### Table of mean nearest-neighbour distance and formation energy for crystals that contain niobium

Below are 14 crystals that contain niobium with their mean nearest-neighbour distance and formation energy, each calculated with BLYP using SIESTA.

```
crystal             mean nearest-neighbour distance (Å)  formation energy (eV/atom)
Nb3Ga (Pm-3n)                                    2.7065                       −0.10
NbRe (Cmmm)                                      2.7942                       −0.16
ZrNbW2C4 (C2/m)                                  2.2123                       −0.42
NbMo3C2N2 (Pm)                                   2.2221                       −0.45
Ti3Nb2Ru5 (P2/m)                                 2.6975                       −0.57
Nb6CN2 (P-31m)                                   2.2044                       −0.86
Ta4NbVN6 (P3)                                    2.1008                       −1.30
Zr4HfNbN6 (Cm)                                   2.2884                       −1.78
Ca2NbSbO6 (P4/mmm)                               2.2335                       −2.36
Sr2NbSnO6 (P4/mmm)                               2.2291                       −2.70
Na2TaNbO6 (C2)                                   2.0674                       −2.74
Li2TaNbO6 (C2)                                   1.9981                       −2.80
Na2TaNbO6 (R3)                                   2.0402                       −2.80
TaNbO5 (Pmc2_1)                                  1.8797                       −2.94
```

Formation energy and mean nearest-neighbour distance mostly rise together here. One exception: ZrNbW2C4 has a higher formation energy than Zr4HfNbN6 (−0.42 eV/atom against −1.78 eV/atom), while its mean nearest-neighbour distance is smaller (2.2123 Å against 2.2884 Å). Likewise, Nb6CN2 has a higher formation energy than Ca2NbSbO6 (−0.86 eV/atom against −2.36 eV/atom), while its mean nearest-neighbour distance is smaller: 2.2044 Å against 2.2335 Å. NbRe has the largest mean nearest-neighbour distance in the table (2.7942 Å), and TaNbO5 has the smallest (1.8797 Å).